This table reports calculated outward shift of the neighbours and maximum shift of a host atom for 17 phosphorus vacancies in crystals that contain phosphorus. All values come from PBE calculations performed in the unnamed plane-wave code.

```
crystal        crystal structure                                                                 defect  mean outward shift of neighbours (Å)  max. shift of a host atom (Å)
FePTe3                         –                                     P vacancy, sheet, cell of 29 atoms                                 -1.05                           1.05
Al3In3Sb2AsP3               Pmm2                    P vacancy (next to 3 Al and 1 In), cell of 47 atoms                                 -0.44                           2.47
In5AsP4                      R3m                              P vacancy (site 4 of 4), cell of 29 atoms                                 -0.23                           0.35
Zn3P2                   P4_2/nmc                              P vacancy (site 3 of 3), cell of 39 atoms                                 -0.22                           0.36
Al2GaIn2P5                    Pm                             P vacancy (site 8 of 10), cell of 39 atoms                                 -0.17                           0.54
Ga2AsP                        Cm                              P vacancy (site 1 of 2), cell of 31 atoms                                 -0.16                           0.74
Al7As5P2                     R3m                              P vacancy (site 1 of 2), cell of 55 atoms                                 -0.16                           0.51
Ga4AsP3                     Amm2                              P vacancy (site 2 of 2), cell of 31 atoms                                 -0.13                           0.45
Ga2In2AsP3                  Cmm2                              P vacancy (site 2 of 2), cell of 31 atoms                                 -0.12                           0.49
AlGa5P6                     P3m1                              P vacancy (site 5 of 6), cell of 47 atoms                                 -0.11                           0.27
In6AsP5                     C222                              P vacancy (site 3 of 3), cell of 23 atoms                                 -0.11                           0.45
Ga4As3P                      R3m  P vacancy, −0.5% biaxial strain in the (0001) plane, cell of 31 atoms                                 -0.09                           0.46
GaInAsP                       Cm                             P vacancy (next to 4 Ga), cell of 35 atoms                                 -0.08                           0.59
TaNb3AsP3                     Cm                              P vacancy (site 3 of 3), cell of 23 atoms                                  0.02                           0.04
Nb2AsP                      Imm2                                            P vacancy, cell of 35 atoms                                  0.02                           0.06
Nb6AsP5                       C2                              P vacancy (site 2 of 3), cell of 35 atoms                                  0.02                           0.05
Cs4PBr                      R-3m                                            P vacancy, cell of 23 atoms                                  0.23                           0.27
```

The data suggest an inverse tendency: where the maximum shift of a host atom is larger, the outward shift of the neighbours is usually smaller. The P vacancy in GaInAsP and the P vacancy in In5AsP4 go against this tendency. The P vacancy in GaInAsP has the larger maximum shift of a host atom of the two (0.59 Å against 0.35 Å). Yet its outward shift of the neighbours is larger: -0.08 Å against -0.23 Å. With a maximum shift of a host atom of 2.47 Å, the P vacancy in Al3In3Sb2AsP3 stands at the top of the set. The P vacancy in TaNb3AsP3 stands at the bottom, with 0.04 Å.